The table lists the formation energy, density and volume per atom of 11 crystals of space group P4/mmm. All values were calculated with r2SCAN in GPAW.

```json
[
  {"crystal": "NbAl3Mo4", "formation energy (eV/atom)": -0.085, "density (g/cm³)": 7.342, "volume per atom (Å³)": 15.76},
  {"crystal": "LaTiSO2", "formation energy (eV/atom)": -2.777, "density (g/cm³)": 5.477, "volume per atom (Å³)": 15.21},
  {"crystal": "Nb2PtRu", "formation energy (eV/atom)": -0.432, "density (g/cm³)": 12.473, "volume per atom (Å³)": 16.04},
  {"crystal": "TiRu5W4", "formation energy (eV/atom)": -0.038, "density (g/cm³)": 14.523, "volume per atom (Å³)": 14.73},
  {"crystal": "RbTlH2", "formation energy (eV/atom)": 0.166, "density (g/cm³)": 5.870, "volume per atom (Å³)": 20.64},
  {"crystal": "ZnAl6Hg", "formation energy (eV/atom)": 0.126, "density (g/cm³)": 5.298, "volume per atom (Å³)": 16.76},
  {"crystal": "Al2CoRu", "formation energy (eV/atom)": -0.614, "density (g/cm³)": 7.148, "volume per atom (Å³)": 12.43},
  {"crystal": "Y3InP2N2", "formation energy (eV/atom)": -1.082, "density (g/cm³)": 5.242, "volume per atom (Å³)": 18.67},
  {"crystal": "LaPb2Bi", "formation energy (eV/atom)": -0.584, "density (g/cm³)": 10.283, "volume per atom (Å³)": 30.78},
  {"crystal": "CaMg2Pb", "formation energy (eV/atom)": -0.135, "density (g/cm³)": 4.411, "volume per atom (Å³)": 27.84},
  {"crystal": "TiTaNbAl5", "formation energy (eV/atom)": -0.388, "density (g/cm³)": 5.870, "volume per atom (Å³)": 16.15}
]
```

The formation energy and the volume per atom show no clear relation in this table. RbTlH2 has the highest formation energy in the table, 0.166 eV/atom. LaTiSO2 has the lowest, -2.777 eV/atom.

Not all of these crystals may be possible to make. The calculations do not settle this, and some exist only on paper.